Mean nearest-neighbour distance and electron affinity of single layers from calculation

The table below lists the mean nearest-neighbour distance and electron affinity of 10 single layers. I calculated all values with WC in Quantum ESPRESSO 7.5.

```
crystal    mean nearest-neighbour distance (Å)  electron affinity (eV)
ZrHfTiSe6                                2.584                   5.296
ZrSeS                                    2.592                   5.257
PbCl2                                    2.897                   4.282
GaTe                                     2.547                   3.840
GeTe                                     2.704                   3.490
GeSe                                     2.507                   3.438
SnO                                      2.229                   2.493
MgCl2                                    2.507                   2.208
AlBN2                                    1.535                   1.950
BN                                       1.446                   1.237
```

The largest mean nearest-neighbour distance in the table belongs to PbCl2, at 2.897 Å, and the smallest to BN, at 1.446 Å. On the whole, the electron affinity is larger where the mean nearest-neighbour distance is larger, though not in every case. Compare PbCl2 with ZrHfTiSe6. Although PbCl2 has the larger mean nearest-neighbour distance, 2.897 Å against 2.584 Å, its electron affinity of 4.282 eV is smaller than that of ZrHfTiSe6, 5.296 eV.